# Linear thermal expansion coefficient at 300 K, minimum direct gap and isotopically pure lattice thermal conductivity at 300 K in a set of crystals of four elements

We calculated the linear thermal expansion coefficient at 300 K, minimum direct gap and isotopically pure lattice thermal conductivity at 300 K of 6 crystals of four elements with PBEsol, using VASP. The table shows the results.

| crystal | linear thermal expansion at 300 K (×10⁻⁶/K) | minimum direct gap (eV) | lattice thermal conductivity at 300 K, single isotopes (W/(m K)) |
|---|---|---|---|
| ZrHfSi2O8 (I-4m2) | 2.8 | 5.17 | 16.68 |
| SrSnB2O6 (R-3) | 4.0 | 4.30 | 7.33 |
| MgSnB2O6 (R-3) | 6.8 | 3.90 | 15.10 |
| CaCdC2O6 (R-3) | 7.6 | 4.34 | 3.51 |
| CaMgC2O6 (R-3) | 9.0 | 5.43 | 6.88 |
| LuBi2IO4 (P4/mmm) | 13.6 | 1.83 | 4.93 |

- As a tendency, the linear thermal expansion coefficient at 300 K decreases as the isotopically pure lattice thermal conductivity at 300 K increases, so crystals with a higher isotopically pure lattice thermal conductivity at 300 K mostly show a smaller linear thermal expansion coefficient at 300 K.
- An exception is MgSnB2O6, whose isotopically pure lattice thermal conductivity at 300 K of 15.10 W/(m K) is higher than that of SrSnB2O6 (7.33 W/(m K)), while its linear thermal expansion coefficient at 300 K, 6.8 ×10⁻⁶/K, is larger than that of SrSnB2O6, 4.0 ×10⁻⁶/K.
- The linear thermal expansion coefficient at 300 K of LuBi2IO4, 13.6 ×10⁻⁶/K, is the largest value in the table, and that of ZrHfSi2O8, 2.8 ×10⁻⁶/K, is the smallest.